The following table gives calculated values for the maximum atomic spin moment and maximum gap near the Fermi level of 9 point defects in crystals that contain germanium. All values come from PBE+D3(BJ) calculations performed in CP2K 2026.2. The underlying structures are those obtained from an earlier relaxation with PBEsol.

| crystal | crystal structure | defect | max. spin moment of an atom (μB) | max. gap near the Fermi level (eV) |
|---|---|---|---|---|
| In2Ge2O7 | Fd-3m | Mg-doped, cell of 44 atoms | 0.08 | 1.4 |
| Ge3N4 | I-43d | F interstitial, cell of 29 atoms | 0.14 | 1.7 |
| GeAsSe | – | As-on-Ge antisite (site 1 of 2), sheet, cell of 24 atoms | 0.20 | 1.1 |
| Si5GeN8 | Pm | O-doped, cell of 28 atoms | 0.39 | 2.0 |
| SiGeSn2O8 | Cmm2 | Sn vacancy (site 1 of 2), cell of 23 atoms | 0.58 | 1.4 |
| GeTe2O6 | P2_1/c | Cl-doped, cell of 36 atoms | 0.76 | 1.8 |
| Si2GeO6 | C2 | H interstitial, cell of 37 atoms | 0.77 | 2.5 |
| GeC3O8 | C2 | 12.5% N | 0.94 | 2.6 |
| SiGeO4 | Pc | Si vacancy, cell of 23 atoms | 0.97 | 2.2 |

The maximum gap near the Fermi level is largest for GeC3O8 with 12.5% N, with 2.6 eV, and smallest for the As-on-Ge antisite in GeAsSe, with 1.1 eV. As a rule, those crystals whose maximum gap near the Fermi level is larger also have a maximum atomic spin moment that is larger. Not every crystal fits. Mg-doped In2Ge2O7 has a larger maximum gap near the Fermi level than the As-on-Ge antisite in GeAsSe (1.4 eV against 1.1 eV), but a smaller maximum atomic spin moment (0.08 μB against 0.20 μB).